**The density and volume per atom of crystals that contain hafnium**

The values in the table below are the density and volume per atom of 10 crystals that contain hafnium, calculated with PBE using VASP. Unlike the other columns, the mean atomic mass was not calculated but simply taken from the formula. PBE usually gives volumes slightly larger than measured, and so densities that are slightly too low.

| crystal | mean atomic mass (u) | density (g/cm³) | volume per atom (Å³) |
|---|---|---|---|
| Sc3Hf2N (P6/mmm) | 84.31 | 4.2 | 33.7 |
| Ba3Hf (Cu3Au type) | 147.62 | 5.5 | 44.5 |
| NaHf3NbBi3 (P-6m2) | 159.79 | 6.3 | 42.0 |
| Zr4HfGe3 (P6_322) | 95.16 | 8.0 | 19.8 |
| CsHf2Os (P6_3/mmc) | 170.03 | 8.3 | 33.9 |
| Hf3SnS4 (Pmmm) | 97.80 | 8.4 | 19.2 |
| Hf4F3 (P-43m) | 110.14 | 10.4 | 17.5 |
| HfGe (CsCl type) | 125.56 | 11.1 | 18.8 |
| Hf4Si (P-3m1) | 148.41 | 11.7 | 21.0 |
| HfTaN3 (C222_1) | 80.29 | 11.9 | 11.2 |

The density ranges from 4.2 g/cm³ for Sc3Hf2N up to 11.9 g/cm³ for HfTaN3. The density and the volume per atom broadly run against each other here, so that a higher density usually comes with a smaller volume per atom. An example that does not follow the pattern is NaHf3NbBi3, whose density of 6.3 g/cm³ exceeds the 4.2 g/cm³ of Sc3Hf2N, while the volume per atom of NaHf3NbBi3 (42.0 Å³) is larger than that of Sc3Hf2N (33.7 Å³). Density is the mean atomic mass divided by the volume per atom, so the larger volume per atom of NaHf3NbBi3 is outweighed by its heavier atoms, 159.79 u on average against 84.31 u for Sc3Hf2N. That is why NaHf3NbBi3 ends up the denser of the two. I also found Hf4Si and Hf3SnS4 running the other way. The density of Hf4Si is higher than that of Hf3SnS4, 11.7 g/cm³ versus 8.4 g/cm³, and yet the volume per atom of Hf4Si is larger, at 21.0 Å³ versus 19.2 Å³. The higher density of Hf4Si compared with Hf3SnS4, despite its larger volume per atom, comes down to atomic mass. Its atoms weigh 148.41 u on average, against 97.80 u for Hf3SnS4, and since density is mean atomic mass over volume per atom, that is the whole explanation. For CsHf2Os and Hf3SnS4 the density is nearly the same, 8.3 g/cm³ against 8.4 g/cm³, whereas the volume per atom differs markedly, 33.9 Å³ against 19.2 Å³.